This table covers 6 crystals of space group P-6m2. Their density, mean nearest-neighbour distance and formation energy were obtained from calculations with PBEsol in GPAW 26.7.0.

```
crystal     density (g/cm³)  mean nearest-neighbour distance (Å)  formation energy (eV/atom)
ZrNb5N6               8.380                                 2.19                       -1.44
Hf6AlSiC4            11.056                                 2.36                       -0.88
Rb4PBr                3.441                                 3.37                       -0.67
Mg3Au                 5.483                                 2.87                       -0.21
Ti3TaNb2C6            7.078                                 2.18                       -0.10
AlCu2Sn               6.821                                 2.49                       -0.05
```

Rb4PBr shows the largest mean nearest-neighbour distance in the table (3.37 Å), while Ti3TaNb2C6 shows the smallest mean nearest-neighbour distance (2.18 Å). In most pairs of crystals, the one whose density is higher has the smaller mean nearest-neighbour distance. One departure from the trend concerns Hf6AlSiC4 and Ti3TaNb2C6. The density is 11.056 g/cm³ for Hf6AlSiC4 and 7.078 g/cm³ for Ti3TaNb2C6, while the mean nearest-neighbour distance is 2.36 Å and 2.18 Å respectively, so the mean nearest-neighbour distance of Hf6AlSiC4 is larger.